For 15 crystals of space group R-3m we calculated the mean nearest-neighbour distance and effective hole mass with PBE, using GPAW. The results are collected in the table below.

| crystal | mean nearest-neighbour distance (Å) | hole mass (mₑ) |
|---|---|---|
| K2Sn2O3 | 2.34 | 0.2 |
| Ag2ICl | 2.92 | 0.5 |
| AlGa3H12 | 1.75 | 0.5 |
| KYS2 | 2.88 | 0.6 |
| NaYS2 | 2.80 | 0.6 |
| RbYS2 | 2.92 | 0.6 |
| Li4SeS | 2.51 | 0.6 |
| Si2Ge3SnN8 | 1.89 | 0.7 |
| Al4C3 | 1.98 | 0.7 |
| CsPt2Se3 | 2.68 | 1.1 |
| CsRbI2 | 3.80 | 1.3 |
| CsBiO2 | 2.63 | 1.5 |
| KBiO2 | 2.54 | 2.2 |
| K2HCl | 2.98 | 5.0 |
| CaPbF4 | 2.43 | 5.2 |

Of the crystals listed, CaPbF4 has the largest effective hole mass (5.2 mₑ) and K2Sn2O3 has the smallest effective hole mass (0.2 mₑ). There is no clear connection here between mean nearest-neighbour distance and effective hole mass.